Listed below are the effective hole mass and density of 16 crystals of space group Cm that contain arsenic, as calculated with r2SCAN in VASP 6.6.1.

```
crystal       hole mass (mₑ)  density (g/cm³)
AlGaAsP                 0.25            3.903
Ga5In2As7               0.09            5.385
Al3Ga4As7               0.19            4.599
Al2Ga5InAs8             0.17            4.944
AlGa2In2AsP4            0.24            4.338
Al2Ga2InAs5             0.18            4.758
AlGa2BAs4               0.17            4.863
AlGa5As6                0.17            5.014
In3AsP2                 0.16            5.007
Al6GaAs6P               0.27            3.755
Al2AsP                  0.32            3.067
AlGaIn4As6              0.08            5.254
AlGa3In2As6             0.14            5.142
Ga6SbAs2P3              0.18            4.846
Ga6AsP5                 0.21            4.345
GaAl3As4                0.27            4.091
```

Looking at the density column, the values range from 3.067 g/cm³ for Al2AsP up to 5.385 g/cm³ for Ga5In2As7. The density and the effective hole mass tend to move in opposite directions: where the density is higher, the effective hole mass is usually smaller. This does not hold for Ga5In2As7 and AlGaIn4As6. The density of Ga5In2As7 is higher (5.385 g/cm³ against 5.254 g/cm³), but its effective hole mass of 0.09 mₑ is larger than the 0.08 mₑ of AlGaIn4As6. Averaged over the 7 crystals that contain phosphorus, the density is 4.180 g/cm³. For the remaining crystals the mean is 4.894 g/cm³.